**Crystals that contain magnesium: calculated static permittivity, density, refractive index and effective hole mass**

The table below lists the static permittivity, density, refractive index and effective hole mass of 11 crystals that contain magnesium, calculated with r2SCAN in the unnamed plane-wave code.

```
crystal               static relative permittivity  density (g/cm³)  long-wavelength refractive index  hole mass (mₑ)
Ca2LiMg2B3N6 (Fmmm)                           16.6              2.6                             2.054            0.82
CaMgSe2 (C2/m)                                 9.4              3.3                             2.100            0.45
Mg2Zn2CdS5 (Imm2)                              7.7              3.4                             2.168            0.67
MgZn4S3O2 (Imm2)                               9.4              4.2                             2.219            0.55
MgGa2Se4 (I-4)                                 8.7              4.4                             2.414            0.94
MgZnCd2Te4 (Pm)                                9.6              5.2                             2.599            0.34
MgZnAlCuTe4 (I-4)                              9.4              4.9                             2.700            0.41
MgSiAs2 (I-42d)                               10.8              3.6                             2.948            0.26
MgSnAsP (I2_12_12_1)                          11.4              3.9                             2.981            0.27
Mg2GeSnAs2P2 (C2)                             11.4              3.8                             3.007            0.28
MgCdSn2P4 (I-4)                               11.8              4.1                             3.037            0.27
```

Of all entries, MgCdSn2P4 shows the highest refractive index, 3.037, and Ca2LiMg2B3N6 the lowest, 2.054. Crystals with a higher refractive index tend to have a smaller effective hole mass.

Not all crystals follow this pattern. The refractive index is higher for MgGa2Se4 (2.414) than for CaMgSe2 (2.100), whereas the effective hole mass of MgGa2Se4 (0.94 mₑ) is larger than that of CaMgSe2 (0.45 mₑ). Separating the 3 crystals that contain phosphorus from the others gives mean values of the refractive index of 3.008 and 2.400, respectively.